For 15 magnesium vacancies I computed the outward shift of the neighbours, defect formation energy and maximum shift of a host atom with SevenNet-0. The calculations were carried out in SevenNet, and the table summarizes the results.

```
crystal	crystal structure	defect	mean outward shift of neighbours (Å)	defect formation energy (eV)	max. shift of a host atom (Å)
Mg5Hg3	P6_3/mcm	Mg vacancy (8-fold site), cell of 31 atoms	-0.058	0.2	0.18
MgTe	wurtzite	Mg vacancy, cell of 35 atoms	-0.195	0.4	0.22
Mg14SiSb	P-6m2	Mg vacancy (next to 12 Mg), cell of 31 atoms	-0.017	0.6	0.21
MgSiAs2	R-3m	Mg vacancy, cell of 51 atoms	0.054	0.7	0.05
Mg3Sb2	P-3m1	Mg vacancy (7-fold site), cell of 29 atoms	-0.040	0.8	0.21
Mg2Si	antifluorite	Mg vacancy, cell of 47 atoms	0.117	1.0	0.19
MgCuSb	half-Heusler	Mg vacancy, cell of 23 atoms	-0.031	1.1	0.04
MgRuN2	R3m	Mg vacancy, cell of 27 atoms	-0.100	2.2	0.41
MgO	rock salt	Mg vacancy, cell of 31 atoms	0.110	2.5	0.11
Mg4Te3Se	P3m1	Mg vacancy (site 3 of 4), −1% biaxial strain in the (0001) plane, cell of 31 atoms	-0.026	3.1	0.13
SrMgSe2	R-3m	Mg vacancy, −1.5% biaxial strain in the (0001) plane, cell of 27 atoms	0.110	4.1	0.12
MgZn2SeS2	P3m1	Mg vacancy, cell of 23 atoms	-0.096	4.5	0.13
MgSiO3	C2/m	Mg vacancy, cell of 29 atoms	0.015	7.3	0.22
RbMgF3	cubic perovskite	Mg vacancy, cell of 39 atoms	0.180	11.2	0.18
MgCdF4	Cmmm	Mg vacancy, +1.5% biaxial strain in the (010) plane, cell of 23 atoms	0.259	11.5	0.35
```

I find the largest maximum shift of a host atom for the Mg vacancy in MgRuN2 (0.41 Å) and the smallest maximum shift of a host atom for the Mg vacancy in MgCuSb (0.04 Å). I see no systematic connection between the maximum shift of a host atom and the outward shift of the neighbours in these data. Defect energies are for neutral defects, with atoms taken from or returned to the pure elements.